Computed work function and density of states near the Fermi level for films with (110) faces

Calculated with optB86b-vdW in VASP, the work function and density of states near the Fermi level of 9 films with (110) faces are summarized in the following table. Prior to these calculations, all structures were relaxed with PBE.

| crystal | crystal structure | film | work function (eV) | DOS within 0.2 eV of the Fermi level (states/eV per atom) |
|---|---|---|---|---|
| ZnRuB4(110) | Pmm2 | 9.8 Å | 4.474 | 0.3 |
| AlRh(110) | CsCl type | 17.0 Å | 5.080 | 0.3 |
| ZrC(110) | rock salt | 10.0 Å | 3.502 | 0.3 |
| Al2NiCu(110) | P4/mmm | 4.1 Å | 4.822 | 0.4 |
| AlNi(110) | CsCl type | 10.2 Å | 4.918 | 0.5 |
| W(110) | – | 11 Å, W at the surface | 4.957 | 0.7 |
| ScCu(110) | CsCl type | 18.5 Å | 3.731 | 0.8 |
| Mo(110) | bcc | 11.2 Å | 4.698 | 0.8 |
| AlFe(110) | CsCl type | 8.2 Å | 4.698 | 1.0 |

Within this set, the density of states near the Fermi level shows no evident dependence on the work function.